Films with (010) faces: calculated mean nearest-neighbour distance and surface energy

The table below gives the mean nearest-neighbour distance and surface energy for 12 films with (010) faces, all of them calculated with PET-MAD-S 1.6 in UPET.

| crystal | crystal structure | film | mean nearest-neighbour distance (Å) | surface energy (J/m²) |
|---|---|---|---|---|
| InAu2Sb(010) | P2_1/m | 8.6 Å | 2.7987 | 0.34 |
| NbW(010) | Cmmm | 11.3 Å | 2.7388 | 2.80 |
| TiAl2(010) | Pmmn | 5.6 Å | 2.7384 | 1.61 |
| BiSI(010) | Pnma | 6.2 Å | 2.7101 | 0.41 |
| Nb2W3(010) | Fmmm | 4.5 Å | 2.6222 | 2.94 |
| Ga5SbAs2P2(010) | Cm | 8.0 Å | 2.3927 | 0.67 |
| RhSi(010) | P2_1/c | 6.9 Å | 2.3585 | 1.87 |
| Al3GaP4(010) | Cm | 5.8 Å | 2.3238 | 0.94 |
| Sc3In2N5(010) | Immm | 4.5 Å | 2.1864 | 1.13 |
| Hf2TiN3(010) | Immm | 6.7 Å | 2.1562 | 1.44 |
| VTlO3(010) | Pbcm | 11.0 Å | 1.8832 | 0.27 |
| IrMoO5(010) | Amm2 | 9.9 Å | 1.8640 | 0.86 |

- In this set, the surface energy is highest for Nb2W3(010) and lowest for VTlO3(010), at 2.94 J/m² and 0.27 J/m² respectively.
- The surface energies and mean nearest-neighbour distances in the table do not vary together in any evident manner.
- With mean nearest-neighbour distances of 2.7388 Å and 2.7101 Å, NbW(010) and BiSI(010) are almost alike in this respect. Their surface energies, however, are distinctly different: 2.80 J/m² and 0.41 J/m².